For 12 crystals that contain selenium, the minimum direct gaps were calculated with r2SCAN using GPAW, and the results are collected in the following table. The crystal structures used here had been relaxed beforehand with PBEsol. Of the quantities in the table, the mean atomic mass is the one that follows from the formula rather than from a calculation.

| crystal | structure | mean atomic mass (u) | minimum direct gap (eV) |
|---|---|---|---|
| Pb3SeS2 | P-3m1 | 127.4 | 0.5 |
| Cd6Te5Se | Cm | 116.0 | 1.1 |
| MgPbSe2 | R-3m | 97.4 | 1.4 |
| MgCd2Te2Se | P3m1 | 97.2 | 1.5 |
| FeTeSe | Pmn2_1 | 87.5 | 0.9 |
| MgPbSeS | R3m | 85.6 | 1.6 |
| TiAg4Se2S2 | P-42_1m | 77.9 | 1.8 |
| MgCdSe2 | R3m | 73.7 | 1.9 |
| Zn3HgSeS3 | P3m1 | 71.5 | 0.7 |
| Zn6SeS5 | P3m1 | 52.6 | 2.3 |
| K5NaSe3 | P-62m | 50.6 | 1.7 |
| Mg6TeSe3S2 | P3m1 | 47.9 | 2.1 |

The minimum direct gap ranges from 0.5 eV for Pb3SeS2 to 2.3 eV for Zn6SeS5. In these crystals, a larger minimum direct gap generally goes along with a lower mean atomic mass. The trend does not hold for every pair. For MgCd2Te2Se the minimum direct gap is 1.5 eV, larger than the 0.7 eV of Zn3HgSeS3, but the mean atomic mass of MgCd2Te2Se is 97.2 u, which is higher than the 71.5 u found for Zn3HgSeS3.